The following values of the minimum direct gaps refer to 15 crystals of three elements and were obtained from revPBE calculations performed with PySCF. The structural parameters on which these values rest were obtained in an earlier relaxation with PBE. The mean atomic mass is included for reference. It is derived from the composition, not calculated.

| crystal | structure | mean atomic mass (u) | minimum direct gap (eV) |
|---|---|---|---|
| SiSnC2 | P6_3mc | 42.70 | 2.5 |
| LuNbO4 | P-4m2 | 55.31 | 1.9 |
| B2SbP | P3m1 | 43.59 | 1.2 |
| Cd5TeSe4 | I-4m2 | 100.55 | 0.5 |
| Cd3SeS2 | P3m1 | 80.05 | 0.8 |
| LaNbO4 | P-4m2 | 49.30 | 2.0 |
| LiGaO2 | P4/mmm | 27.17 | 0.8 |
| GaAlAs2 | P-4m2 | 61.64 | 0.9 |
| GaAlSb2 | P-4m2 | 85.06 | 0.4 |
| GaAlP2 | P-4m2 | 39.66 | 1.9 |
| Ge2TeS | Cm | 76.23 | 0.8 |
| GaAl3N4 | P-43m | 25.84 | 3.5 |
| GeSnTe2 | Pm | 111.63 | 0.2 |
| Cd4SeS3 | Pmm2 | 78.10 | 0.9 |
| PbTiO3 | P4mm | 60.61 | 2.9 |

Of all entries, the minimum direct gap is largest for GaAl3N4 and smallest for GeSnTe2, the values being 3.5 eV and 0.2 eV respectively. The minimum direct gap and the mean atomic mass tend to move in opposite directions: where the minimum direct gap is larger, the mean atomic mass is mostly lower. PbTiO3 and LiGaO2 illustrate that the relation is not strict: PbTiO3 has the larger minimum direct gap of the two (2.9 eV against 0.8 eV), yet the higher mean atomic mass (60.61 u against 27.17 u). The minimum direct gap decreases monotonically through the series GaAlP2 1.9 eV, GaAlAs2 0.9 eV, GaAlSb2 0.4 eV, in which one element descends its group. Separating the 3 crystals that contain tellurium from the others gives mean minimum direct gap values of 0.5 eV and 1.6 eV respectively.